## Mean nearest-neighbour distance and density of states near the Fermi level in films with (0001) faces that contain silver

For 6 films with (0001) faces that contain silver, the mean nearest-neighbour distance and density of states near the Fermi level given below were calculated with r2SCAN using GPAW 26.7.0.

```json
[
  {"crystal": "Li2AgAu2(0001)", "crystal structure": "–", "film": "12 Å, Li at the surface", "mean nearest-neighbour distance (Å)": 2.66, "DOS within 0.2 eV of the Fermi level (states/eV per atom)": 0.350},
  {"crystal": "Cu2AgAu2(0001)", "crystal structure": "–", "film": "12 Å, Cu at the surface", "mean nearest-neighbour distance (Å)": 2.70, "DOS within 0.2 eV of the Fermi level (states/eV per atom)": 0.295},
  {"crystal": "AgAu2Pd2(0001)", "crystal structure": "–", "film": "12 Å, Pd at the surface", "mean nearest-neighbour distance (Å)": 2.84, "DOS within 0.2 eV of the Fermi level (states/eV per atom)": 0.523},
  {"crystal": "Ag3Au2(0001)", "crystal structure": "–", "film": "12 Å, Ag at the surface", "mean nearest-neighbour distance (Å)": 2.88, "DOS within 0.2 eV of the Fermi level (states/eV per atom)": 0.285},
  {"crystal": "Ag(0001)", "crystal structure": "P6_3/mmc", "film": "16.4 Å", "mean nearest-neighbour distance (Å)": 2.90, "DOS within 0.2 eV of the Fermi level (states/eV per atom)": 0.279},
  {"crystal": "AgAu2(0001)", "crystal structure": "CdI2 type", "film": "21.1 Å", "mean nearest-neighbour distance (Å)": 2.90, "DOS within 0.2 eV of the Fermi level (states/eV per atom)": 0.272}
]
```

Crystals with a larger mean nearest-neighbour distance generally have a lower density of states near the Fermi level. Although the mean nearest-neighbour distance of AgAu2Pd2(0001) is larger than that of Li2AgAu2(0001) (2.84 Å against 2.66 Å), its density of states near the Fermi level is higher (0.523 states/eV per atom against 0.350 states/eV per atom).